# Calculated effective hole mass, density and effective electron mass of crystals of space group Cm

Calculations with r2SCAN in the unnamed code gave the effective hole mass, density and effective electron mass of 10 crystals of space group Cm, which are collected in the table below.

| crystal | hole mass (mₑ) | density (g/cm³) | electron mass (mₑ) |
|---|---|---|---|
| AlGa3Sb2P2 | 0.18 | 4.61 | 0.12 |
| AlIn2As2P | 0.18 | 4.74 | 0.08 |
| AlGa7N8 | 0.48 | 5.79 | 0.20 |
| Zn3CdTe2SeS | 0.27 | 5.35 | 0.13 |
| AlGa3O6 | 3.41 | 5.37 | 0.30 |
| AlGaIn2N4 | 0.34 | 6.09 | 0.14 |
| GaInN2 | 0.26 | 6.60 | 0.09 |
| CdAg2SnTe3S | 0.20 | 5.71 | 0.07 |
| ScAl6InN8 | 2.18 | 3.92 | 0.35 |
| Y3Ga2InN6 | 0.66 | 6.57 | 0.19 |

Within this table, the density showed no consistent dependence on the effective hole mass.